### Crystals that contain antimony, with calculated shear modulus and Debye temperature

The table listed the shear modulus and Debye temperature of 8 crystals that contain antimony, calculated with PET-OMat-S in UPET 0.3.1.

| crystal | structure | shear modulus (GPa) | elastic Debye temperature (K) |
|---|---|---|---|
| AlGa5Sb2As4 | P1 | 35.0 | 297.5 |
| Ga4Sb2AsP | P-42m | 34.4 | 291.1 |
| Ga6Sb3AsP2 | P31m | 31.4 | 282.2 |
| AlGa4Sb5 | Imm2 | 29.7 | 257.2 |
| GaAlSb2 | R3m | 29.1 | 264.4 |
| AlInSbAs | P3m1 | 25.9 | 250.6 |
| In4SbAs2P | Amm2 | 23.4 | 226.5 |
| In2AuSb3 | Cm | 5.2 | 94.5 |

AlGa5Sb2As4 showed the highest shear modulus in the table (35.0 GPa), while the lowest shear modulus, 5.2 GPa, was found for In2AuSb3. The table showed a tendency for crystals of higher Debye temperature to have a higher shear modulus. An exception was GaAlSb2: its Debye temperature of 264.4 K was higher than the 257.2 K of AlGa4Sb5, yet its shear modulus, 29.1 GPa, was lower than that of AlGa4Sb5, 29.7 GPa. Divided into the 3 crystals that contain indium and the remaining ones, the table gave mean values of shear modulus of 18.2 GPa and 31.9 GPa.